Results for crystals that contain niobium: density and mean nearest-neighbour distance

The values below were calculated, not measured. They cover density and mean nearest-neighbour distance for 6 crystals that contain niobium and were obtained with PBEsol in VASP. The mean atomic mass needed no calculation beyond the formula.

```
crystal            mean atomic mass (u)  density (g/cm³)  mean nearest-neighbour distance (Å)
Ta2Nb3P5 (P-6m2)                   79.5            8.496                                2.521
ZrNbN2 (C2/m)                      53.0            7.957                                2.212
TiNb2B6 (R-3m)                     33.2            6.216                                1.972
TaNbAl6 (C2/m)                     54.5            5.790                                2.704
TaNbS2F4 (P4/mmm)                  51.7            4.483                                2.099
TaNb2SbO10 (P4mm)                  46.3            4.120                                1.901
```

A tendency showed between mean atomic mass and mean nearest-neighbour distance: the two mostly rose together. The comparison of Ta2Nb3P5 with TaNbAl6 ran the other way. With 79.5 u against 54.5 u, Ta2Nb3P5 had the higher mean atomic mass, yet its mean nearest-neighbour distance of 2.521 Å was smaller than the 2.704 Å of TaNbAl6.